### Crystals of space group P4/mmm: mean nearest-neighbour distance, shear modulus and Debye temperature

We compute the mean nearest-neighbour distance, shear modulus and Debye temperature of 12 crystals of space group P4/mmm with SevenNet-l3i5, using SevenNet, and collect the results in the table.

```
crystal     mean nearest-neighbour distance (Å)  shear modulus (GPa)  elastic Debye temperature (K)
NaEuZn2                                    3.20                 10.2                         161.16
CuRu3                                      2.66                 89.2                         396.11
Al2CoRh                                    2.52                 71.7                         456.67
Al4NiCu                                    2.47                 40.8                         423.65
YCd4BiO4                                   2.37                 17.9                         200.48
ZrHfCN                                     2.32                148.2                         553.04
Ba2SnPbO6                                  2.28                 71.6                         410.86
Ba3ZrHf2O9                                 2.28                 94.8                         479.19
Ba3HfNb2O9                                 2.25                 80.2                         460.33
Cs2TaNbO6                                  2.24                107.6                         519.84
HfV3N4                                     2.06                 56.6                         413.40
ReMoO6                                     1.90                107.1                         601.07
```

At 148.2 GPa, the shear modulus of ZrHfCN exceeds that of every other crystal here, and at 10.2 GPa, the shear modulus of NaEuZn2 falls below all the rest. Where the shear modulus is higher, the Debye temperature is usually higher too. An exception is CuRu3, whose shear modulus of 89.2 GPa is higher than that of Al4NiCu (40.8 GPa), while its Debye temperature, 396.11 K, is lower than that of Al4NiCu, 423.65 K.

These results leave open whether all of the crystals can be made. Several exist only on paper.